The table below contains 18 crystals of three elements, together with their density and mean nearest-neighbour distance as calculated in CP2K 2026.2 with PBE. The mean atomic mass is not a result of the calculations, but follows directly from the formula.

| crystal | structure | mean atomic mass (u) | density (g/cm³) | mean nearest-neighbour distance (Å) |
|---|---|---|---|---|
| GaB3P4 | P-43m | 28.26 | 3.38 | 2.06 |
| ScGa3O6 | R3 | 35.01 | 5.47 | 1.97 |
| HfSi4C5 | I-4m2 | 35.09 | 5.06 | 1.93 |
| ScGaN2 | R-3m | 35.67 | 5.55 | 2.19 |
| NiCu2O4 | I4_1/a | 35.68 | 5.88 | 1.88 |
| MoTe2O9 | Cmmm | 41.26 | 4.32 | 1.94 |
| Cd2As2O7 | C2/m | 44.24 | 5.07 | 1.82 |
| Al3B5As8 | Pm | 45.90 | 4.38 | 2.09 |
| ReMoO6 | P4/mmm | 47.27 | 5.74 | 1.88 |
| Al3NiAg | P3m1 | 49.50 | 5.18 | 2.50 |
| Ti4SiGe3 | Pmm2 | 54.68 | 5.06 | 2.61 |
| PbTiO3 | I4/m | 60.61 | 6.56 | 1.94 |
| Ca2AsI | R-3m | 70.49 | 3.69 | 3.06 |
| Ta3AlC4 | Cmmm | 77.23 | 11.95 | 2.20 |
| GaIn2As3 | I-4m2 | 87.35 | 5.23 | 2.60 |
| Al2InSb3 | Imm2 | 89.01 | 4.57 | 2.73 |
| TaWC2 | Pmm2 | 97.20 | 14.74 | 2.21 |
| BaCd2Sb2 | P-3m1 | 121.13 | 5.90 | 3.08 |

Of all crystals listed, BaCd2Sb2 has the largest mean nearest-neighbour distance (3.08 Å), while Cd2As2O7 has the smallest (1.82 Å). As a general tendency, the mean nearest-neighbour distance is larger where the mean atomic mass is higher. An exception is found in Cd2As2O7 and GaB3P4: although the mean atomic mass of Cd2As2O7 is higher (44.24 u against 28.26 u), its mean nearest-neighbour distance is smaller than that of GaB3P4 (1.82 Å against 2.06 Å).